Density of states near the Fermi level, formation energy, mean nearest-neighbour distance and density of crystals that contain silver

For 7 crystals that contain silver, the table gives the density of states near the Fermi level, formation energy, mean nearest-neighbour distance and density as calculated with r2SCAN+SOC in the unnamed code.

```
crystal    structure  DOS within 0.2 eV of the Fermi level (states/eV per atom)  formation energy (eV/atom)  mean nearest-neighbour distance (Å)  density (g/cm³)
AgInTe2         R-3m                                                      0.450                      −0.257                                3.001             7.28
AgPtBi2        P-3m1                                                      0.399                      −0.070                                2.854            12.17
Ag3Au2          R-3m                                                      0.258                      −0.046                                2.886            13.81
InAg5            R32                                                      0.250                      −0.043                                2.924            10.10
TiZnAg2      Heusler                                                      0.469                       0.013                                2.753             8.50
Al7Ag          Fm-3m                                                      0.277                       0.021                                2.835             3.82
Ta3AgPtW3       Pmmm                                                      0.745                       0.073                                2.771            17.48
```

The highest formation energy belongs to Ta3AgPtW3 at 0.073 eV/atom, the lowest formation energy to AgInTe2 at −0.257 eV/atom. Crystals with a larger mean nearest-neighbour distance mostly have a lower formation energy. InAg5 goes against this: its mean nearest-neighbour distance is larger than that of AgPtBi2 (2.924 Å against 2.854 Å), yet its formation energy is higher (−0.043 eV/atom against −0.070 eV/atom).